Calculated density and volume per atom for elemental crystals

Calculated with BLYP+D3(BJ) in VASP 6.6.1, the density and volume per atom of 17 elemental crystals are collected in the table below.

```
crystal	structure	density (g/cm³)	volume per atom (Å³)
C	Cmme	2.31	8.62
Al	bcc	2.78	16.12
Al	fcc	2.88	15.54
Si	I4_1/amd	3.11	15.01
P	R-3m	3.16	16.26
Se	P3_121	5.28	24.84
I	Cmce	5.34	39.44
Sn	diamond	5.50	35.86
I	Fmmm	5.60	37.60
Ge	Cmmm	6.23	19.35
In	bcc	7.00	27.25
Sn	I4_1/amd	7.06	27.91
Sn	Immm	7.12	27.68
Pb	fcc	11.16	30.82
Bi	bcc	11.37	30.52
Pt	fcc	20.95	15.46
Os	fcc	21.91	14.42
```

The density does not follow the volume per atom in any clear way here. Mean atomic mass in u, divided by volume per atom in Å³ and multiplied by 1.6605, gives the density in g/cm³. The volume per atom barely differs between Al (fcc) (15.54 Å³) and Pt (15.46 Å³), while the density does: 2.88 g/cm³ against 20.95 g/cm³. Os has the highest density, 21.91 g/cm³, while C has the lowest, 2.31 g/cm³.